This memo covers 6 films that contain phosphorus. For each one the table gives band gap, electron affinity and ionisation energy, as calculated with revPBE in Quantum ESPRESSO 7.5. The crystal structures had been relaxed beforehand with PBEsol.

```
crystal         crystal structure    film  band gap (eV)  electron affinity (eV)  ionisation energy (eV)
GaAlP2(11-20)                P3m1  11.5 Å           1.57                    3.94                   5.511
GaP(10-10)               wurtzite  13.3 Å           1.40                    3.73                   5.133
BP(110)               zinc blende  14.4 Å           0.39                    5.03                   5.428
InBP2(11-20)                  R3m   9.1 Å           0.30                    4.34                   4.640
B2PN(11-20)                   R3m   8.7 Å           0.24                    4.50                   4.737
AlGa2AsP2(100)              I-4m2   7.8 Å           1.15                    4.05                   5.206
```

- For band gap, the range runs from 0.24 eV for B2PN(11-20) up to 1.57 eV for GaAlP2(11-20).
- In most cases a larger electron affinity goes along with a smaller band gap.
- GaAlP2(11-20) goes against this: its electron affinity is larger than that of GaP(10-10) (3.94 eV against 3.73 eV), yet its band gap is larger (1.57 eV against 1.40 eV).
- Averaged over the 3 crystals that contain boron, the band gap is 0.31 eV. The others average 1.37 eV.